### Table: longitudinal speed of sound, bulk modulus, Young's modulus and elastic constant C11 of crystals that contain magnesium

For 14 crystals that contain magnesium, the longitudinal speed of sound, bulk modulus, Young's modulus and elastic constant C11 were calculated with PET-MAD-S 1.6 using UPET. The results are tabulated below. The calculations left open whether each of these crystals can be made. Some were only ever described on paper.

| crystal | longitudinal speed of sound (km/s) | bulk modulus (GPa) | Young's modulus (GPa) | C11 (GPa) |
|---|---|---|---|---|
| MgTiO3 (R-3) | 8.61 | 166.96 | 232.61 | 321 |
| Mg2AuN (R3m) | 4.45 | 88.83 | 116.98 | 178 |
| Mg3GaC (Pm-3m) | 6.31 | 72.13 | 96.78 | 133 |
| Mg3P2 (P-3m1) | 6.97 | 65.90 | 88.79 | 131 |
| MgPbS2 (P4/mmm) | 4.54 | 64.83 | 87.02 | 108 |
| Mg3Cd5SeS7 (R3m) | 4.51 | 58.12 | 44.99 | 85 |
| Mg2GeSnAs4 (I-4) | 4.53 | 53.93 | 65.21 | 78 |
| Mg5TeS4 (I-4m2) | 5.60 | 52.88 | 53.95 | 87 |
| MgPb3Se4 (R-3m) | 3.38 | 51.43 | 62.88 | 77 |
| Mg3Sn (Cu3Au type) | 4.81 | 45.08 | 70.90 | 83 |
| Mg3BiH3 (Pm-3m) | 4.72 | 40.49 | 55.26 | 81 |
| MgBeCd2Te4 (P3m1) | 3.44 | 40.07 | 39.41 | 59 |
| MgCd4Te5 (R3m) | 3.07 | 36.87 | 26.98 | 54 |
| Mg3Hg2Te5 (I-4m2) | 3.10 | 36.48 | 30.78 | 55 |

Crystals with a higher elastic constant C11 mostly had a higher bulk modulus as well. Against this tendency, the bulk modulus of Mg3Sn (45.08 GPa) was lower than that of Mg2GeSnAs4 (53.93 GPa), even though Mg3Sn had the higher elastic constant C11 (83 GPa against 78 GPa). At the top of the range for elastic constant C11 stood MgTiO3 with 321 GPa, and at the bottom stood MgCd4Te5 with 54 GPa. The mean elastic constant C11 was 64 GPa among the 4 crystals that contain tellurium and 128 GPa among the rest.